The gap between filled and empty levels and change in volume per atom shown for these 8 selenium-doped crystals come from PBEsol calculations run in the unnamed plane-wave code.

```
crystal     crystal structure                      defect  gap between filled and empty levels (eV)  change in volume (%)
Ge                   P6_3/mmc  Se-doped, cell of 48 atoms                                       0.0                   0.8
Al2Ga2As3P              P-4m2  Se-doped, cell of 32 atoms                                       0.0                   1.0
GaIn4SbP4                 R3m  Se-doped, cell of 30 atoms                                       0.0                   1.7
Sc2Ge2O7                 C2/m  Se-doped, cell of 33 atoms                                       3.0                   1.7
In3As2P                  Pmm2  Se-doped, cell of 24 atoms                                       0.0                   2.2
SiN2                     Pa-3  Se-doped, cell of 48 atoms                                       2.3                   2.6
Ga2O3                    C2/m  Se-doped, cell of 40 atoms                                       0.0                   3.0
GaAlN2                   P3m1  Se-doped, cell of 48 atoms                                       0.0                   3.8
```

The change in volume per atom ranges from 0.8 % for Se-doped Ge to 3.8 % for Se-doped GaAlN2. The change in volume per atom does not follow the gap between filled and empty levels in any clear way here.